The values in this table are formation energy and volume per atom for 8 crystals of space group Pm-3n that contain gold, calculated in UPET 0.3.1 at the PET-OMat-S level.

```
crystal	formation energy (eV/atom)	volume per atom (Å³)
Ti3Au	-0.368	16.65
Nb3Au	-0.099	18.02
V3Au	-0.059	14.47
Ta3Au	-0.058	17.93
In3Au	-0.043	24.57
Ga3Au	-0.039	18.76
Tl3Au	0.048	28.26
AuHg3	0.136	23.14
```

On the whole, the volume per atom rises along with the formation energy: where the formation energy is higher, the volume per atom is usually larger too. An example that does not fit is V3Au against Ti3Au: -0.059 eV/atom against -0.368 eV/atom in formation energy, but 14.47 Å³ against 16.65 Å³ in volume per atom, so the volume per atom of V3Au is smaller. Going down the group in the series V3Au 14.47 Å³, Nb3Au 18.02 Å³, Ta3Au 17.93 Å³, the volume per atom does not change in one direction throughout. The largest volume per atom in the table belongs to Tl3Au (28.26 Å³), and the smallest to V3Au (14.47 Å³).